**Computed formation energy and volume per atom of crystals of space group Pmm2**

For 12 crystals of space group Pmm2 we compute the formation energy and volume per atom with PBEsol in the unnamed code. The table gives the values.

| crystal | formation energy (eV/atom) | volume per atom (Å³) |
|---|---|---|
| Cs2Ca2Br3Cl3 | -2.23 | 33.30 |
| CaMnBiBr | -0.48 | 28.54 |
| Ga3In3Sb2As2P2 | -0.16 | 26.34 |
| LaNbPb2S3O3 | -1.60 | 25.16 |
| Au3Sb | 0.07 | 19.14 |
| In2CuPd3Sn2 | -0.23 | 18.33 |
| Zn6GeSn | 0.14 | 16.90 |
| NbSn2SbO6 | -1.52 | 14.86 |
| Ni4SbAs2P | -0.33 | 14.22 |
| VSn2SbO6 | -1.44 | 14.13 |
| BaTi2PbO6 | -2.80 | 12.58 |
| Hf3V5N8 | -1.38 | 9.50 |

Comparing the formation energy with the volume per atom, we see no consistent pattern. Cs2Ca2Br3Cl3 gives the largest volume per atom, 33.30 Å³. At the other end, Hf3V5N8 gives 9.50 Å³. Whether each crystal can be made lies outside what these calculations show, and some exist only on paper.